The values in this table were calculated, not taken from elsewhere: volumes per atom for 12 crystals of space group Pmm2, from PET-MAD-S 1.6 runs in UPET 0.3.1. The mean atomic mass was not a result of the calculations but followed from the formula.

| crystal | volume per atom (Å³) | mean atomic mass (u) |
|---|---|---|
| W3MoO12 | 14.0 | 52.5 |
| Sn4Te2SeS | 29.8 | 105.1 |
| Hf2Ti2CN3 | 10.8 | 63.3 |
| Ti4V3MoN4 | 11.7 | 41.4 |
| TiTa2MoSi8 | 14.2 | 60.9 |
| Hf3SiO8 | 10.8 | 57.6 |
| Al2In4AsP5 | 24.3 | 61.9 |
| La2Au3Sb | 25.6 | 165.1 |
| CuAg11Sn4 | 18.5 | 107.8 |
| Cd4SeS3 | 26.2 | 78.1 |
| In2Ni3Cu3Sb2 | 16.2 | 84.0 |
| HfTi2VN4 | 9.8 | 47.6 |

Crystals with a higher mean atomic mass mostly had a larger volume per atom as well. CuAg11Sn4 and Cd4SeS3 did not fit this. The mean atomic mass of CuAg11Sn4 was higher (107.8 u against 78.1 u), but its volume per atom was smaller, 18.5 Å³ against 26.2 Å³. Of all the crystals in the table, Sn4Te2SeS came out with the largest volume per atom, 29.8 Å³, while HfTi2VN4 came out with the smallest volume per atom, 9.8 Å³.